Calculations with PBEsol in VASP 6.6.1 provided the density of states near the Fermi level, surface energy and maximum atomic spin moment of the 14 films with (001) faces collected in the following table.

| crystal | crystal structure | film | DOS within 0.2 eV of the Fermi level (states/eV per atom) | surface energy (J/m²) | max. spin moment of an atom (μB) |
|---|---|---|---|---|---|
| NiPd(001) | C2/m | 8.6 Å | 1.5 | 2.066 | 0.8 |
| CoRh(001) | C2/m | 7.9 Å | 1.5 | 2.639 | 1.9 |
| Fe(001) | bcc | 4.3 Å | 1.2 | 2.950 | 2.9 |
| CoPt(001) | C2/m | 4.4 Å | 1.2 | 2.338 | 2.0 |
| Ni2Cu2Ru(001) | C2/m | 12.2 Å | 1.2 | 2.108 | 0.8 |
| Fe2C(001) | Pnnm | 4.2 Å | 1.0 | 3.000 | 2.2 |
| Fe2Co(001) | Fmmm | 5.9 Å | 1.0 | 2.867 | 2.6 |
| Al3Fe2(001) | I4/mmm | 14.2 Å | 0.8 | 1.274 | 0.0 |
| Al2CoPt(001) | P2_1 | 4.7 Å | 0.8 | 1.966 | 0.8 |
| MnCu2Sn(001) | Cmcm | 4.3 Å | 0.6 | 1.170 | 3.7 |
| CrSb2(001) | Pnnm | 4.7 Å | 0.5 | 0.863 | 3.4 |
| GaMo4Se8(001) | F-43m | 5.1 Å | 0.3 | 0.482 | 0.2 |
| Mg2MnB6(001) | C2/m | 18.4 Å | 0.3 | 1.968 | 2.5 |
| GdN(001) | rock salt | 14.8 Å | 0.0 | 0.999 | 6.8 |

The values of the surface energy span the interval between 0.482 J/m², found for GaMo4Se8(001), and 3.000 J/m², found for Fe2C(001). In general, the density of states near the Fermi level tends to be higher where the surface energy is higher. One deviation concerns Fe2C(001) and NiPd(001). The surface energy is higher for Fe2C(001), at 3.000 J/m² against 2.066 J/m², but the density of states near the Fermi level of Fe2C(001), 1.0 states/eV per atom, is lower than that of NiPd(001), 1.5 states/eV per atom. Another exception concerns Fe2Co(001), whose surface energy of 2.867 J/m² is higher than the 2.108 J/m² of Ni2Cu2Ru(001), while its density of states near the Fermi level of 1.0 states/eV per atom is nonetheless lower than the 1.2 states/eV per atom of Ni2Cu2Ru(001).